## Crystals that contain aluminium: maximum zone-centre phonon frequency without LO shift and shear modulus

Each row holds one of 9 crystals that contain aluminium. The columns give the maximum zone-centre phonon frequency without LO shift and shear modulus, calculated with PET-OMat-S in UPET.

| crystal | structure | max. phonon at Γ, no LO shift (cm⁻¹) | shear modulus (GPa) |
|---|---|---|---|
| Sc7AlN8 | R-3m | 659 | 143.5 |
| LuScAl2O6 | P-3m1 | 785 | 95.5 |
| NbAl5 | R-3c | 361 | 71.0 |
| Al5AsP3N | Cm | 626 | 47.7 |
| Al5AsP4 | I-4 | 423 | 45.4 |
| AlNi2W | Heusler | 296 | 43.6 |
| Al5As2P3 | R3m | 456 | 43.4 |
| Al4Bi2SbP | Pmm2 | 352 | 27.2 |
| Al3BiSb2 | I-4m2 | 318 | 26.4 |

The highest shear modulus in the table belongs to Sc7AlN8, at 143.5 GPa. The lowest belongs to Al3BiSb2, at 26.4 GPa. As a rule, a higher maximum zone-centre phonon frequency without LO shift comes with a higher shear modulus. The trend is clear but not strict. Al5As2P3 and NbAl5 form an exception. The maximum zone-centre phonon frequency without LO shift of Al5As2P3 is 456 cm⁻¹, against 361 cm⁻¹ for NbAl5. The shear modulus of Al5As2P3 is 43.4 GPa, which is lower than the 71.0 GPa of NbAl5. The mean shear modulus is 40.9 GPa for the 4 crystals that contain phosphorus. It is 76.0 GPa for the remaining crystals.